**Maximum atomic spin moment and degree of spin polarisation near the Fermi level for a set of crystals of space group Pm-3m**

For 13 crystals of space group Pm-3m, maximum atomic spin moment and degree of spin polarisation near the Fermi level were computed at the PBE level using FLEUR and are summarized in the table.

```json
[
  {"crystal": "Cr3PtN", "max. spin moment of an atom (μB)": 0.3, "degree of spin polarisation (%)": 6},
  {"crystal": "Mn4P", "max. spin moment of an atom (μB)": 3.8, "degree of spin polarisation (%)": 6},
  {"crystal": "VNi3N", "max. spin moment of an atom (μB)": 2.0, "degree of spin polarisation (%)": 15},
  {"crystal": "Gd3TiC", "max. spin moment of an atom (μB)": 7.2, "degree of spin polarisation (%)": 16},
  {"crystal": "CaNi3C", "max. spin moment of an atom (μB)": 0.1, "degree of spin polarisation (%)": 17},
  {"crystal": "Mn3GaN", "max. spin moment of an atom (μB)": 1.0, "degree of spin polarisation (%)": 30},
  {"crystal": "Mn3PdN", "max. spin moment of an atom (μB)": 2.9, "degree of spin polarisation (%)": 32},
  {"crystal": "Ni4N", "max. spin moment of an atom (μB)": 0.7, "degree of spin polarisation (%)": 51},
  {"crystal": "Sm3InN", "max. spin moment of an atom (μB)": 5.6, "degree of spin polarisation (%)": 76},
  {"crystal": "LiCo3C", "max. spin moment of an atom (μB)": 0.7, "degree of spin polarisation (%)": 81},
  {"crystal": "Pr3ZnC", "max. spin moment of an atom (μB)": 2.1, "degree of spin polarisation (%)": 81},
  {"crystal": "TiIn3N4", "max. spin moment of an atom (μB)": 0.8, "degree of spin polarisation (%)": 85},
  {"crystal": "Pr3InC", "max. spin moment of an atom (μB)": 2.0, "degree of spin polarisation (%)": 89}
]
```

The largest maximum atomic spin moment is found for Gd3TiC, the smallest maximum atomic spin moment for CaNi3C. No clear relation between degree of spin polarisation near the Fermi level and maximum atomic spin moment is apparent in this set.